**Computed formation energy and transverse speed of sound of selected crystals of space group Pm-3m**

For 10 crystals of space group Pm-3m, the table reports the formation energy and transverse speed of sound, computed at the PBEsol level in SIESTA. The column of mean atomic mass is computed from composition, not from the calculations.

```
crystal   formation energy (eV/atom)  mean atomic mass (u)  transverse speed of sound (km/s)
Sc3InN4                      −1.7232                    38                             5.129
Zr4PN3                       −1.6847                    55                             4.449
Na3LiH4                      −0.3041                    10                             4.300
Hf3MoC4                      −0.7549                    85                             4.068
Hf3TaC4                      −0.9956                    96                             3.991
Lu3TlC                       −0.5652                   148                             2.606
Zn4TeSe3                     −0.2950                    78                             2.419
CaPb3F8                      −2.8822                    68                             2.027
SnPb3Te4                     −0.3742                   156                             1.922
Pt4Se3S                       0.0297                   131                             1.646
```

A higher mean atomic mass goes, for most of the crystals, with a lower transverse speed of sound. The tendency does not hold for Hf3TaC4 and CaPb3F8. Although the mean atomic mass of Hf3TaC4 is higher (96 u compared with 68 u), its transverse speed of sound, 3.991 km/s, is higher than that of CaPb3F8, 2.027 km/s. Within the table, the transverse speed of sound is highest for Sc3InN4, at 5.129 km/s, and lowest for Pt4Se3S, at 1.646 km/s.